## Density and volume per atom of crystals of three elements

For this report, 8 crystals of three elements were studied. Their density and volume per atom, as calculated with LDA in SIESTA, are shown in the table. The mean atomic mass is included for comparison. It is found from the formula rather than from the calculations.

```
crystal,structure,density (g/cm³),mean atomic mass (u),volume per atom (Å³)
In2Cu2Au,P3m1,10.712,110.7,17.17
Bi2SbSe3,P-3m1,8.040,129.4,26.73
YInO3,R32,6.251,50.3,13.37
GaB2Sb3,P3m1,6.053,76.1,20.88
Ga2CdSe4,spinel,5.846,81.1,23.04
GaIn2As3,P3m1,5.590,87.4,25.95
ZnCuS2,P-4m2,4.510,48.3,17.77
MgTiN2,R-3m,4.358,25.0,9.54
```

When the crystals are compared, those with a larger volume per atom usually also show a higher mean atomic mass, though there may be exceptions. GaB2Sb3 and In2Cu2Au go against this tendency. GaB2Sb3 has the larger volume per atom of the two (20.88 Å³ against 17.17 Å³), but its mean atomic mass (76.1 u) is lower than that of In2Cu2Au (110.7 u). With LDA, the volumes usually come out a little smaller than the measured values, so the densities are a little too high.